### Defect formation energy and density of states near the Fermi level in copper vacancies

Here are 10 copper vacancies, each with its defect formation energy and density of states near the Fermi level. None of these numbers is measured. They come from PBEsol calculations that I ran in GPAW 26.7.0.

| crystal | crystal structure | defect | defect formation energy (eV) | DOS within 0.4 eV of the Fermi level (states/eV per atom) |
|---|---|---|---|---|
| SrCuSb | P6_3/mmc | Cu vacancy, cell of 23 atoms | 0.3 | 0.15 |
| SrCu2Sb2 | P4/nmm | Cu vacancy (4-fold site), cell of 29 atoms | 0.3 | 0.31 |
| CuSe2 | Pnnm | Cu vacancy, cell of 23 atoms | 0.4 | 0.49 |
| NiCu7 | Fm-3m | Cu vacancy (next to 12 Cu), cell of 31 atoms | 1.2 | 0.39 |
| Na2TiCuS4 | P-6m2 | Cu vacancy, cell of 31 atoms | 0.7 | 0.61 |
| AlCu | P4/mmm | Cu vacancy, cell of 31 atoms | 0.3 | 0.28 |
| Ti2AlCu | Pmmm | Cu vacancy, cell of 31 atoms | 2.2 | 0.99 |
| Al2CuS4 | – | Cu vacancy, sheet, cell of 27 atoms | 0.0 | 0.22 |
| YCu5 | P6/mmm | Cu vacancy (8-fold site), cell of 35 atoms | 1.3 | 0.52 |
| Al3Cu2 | Immm | Cu vacancy, cell of 34 atoms | 0.5 | 0.36 |

- The highest defect formation energy in the table belongs to the Cu vacancy in Ti2AlCu, at 2.2 eV, and the lowest to the Cu vacancy in Al2CuS4, at 0.0 eV.
- I see a general tendency for the defect formation energy to be higher when the density of states near the Fermi level is higher. It is a tendency, not a law.
- The Cu vacancy in CuSe2 and the Cu vacancy in NiCu7 break the pattern. With 0.49 states/eV per atom, the Cu vacancy in CuSe2 has the higher density of states near the Fermi level (against 0.39 states/eV per atom for the Cu vacancy in NiCu7), while its defect formation energy of 0.4 eV is lower than the 1.2 eV of the Cu vacancy in NiCu7.

The defects carry no charge, and their energies refer to atoms exchanged with the pure elements.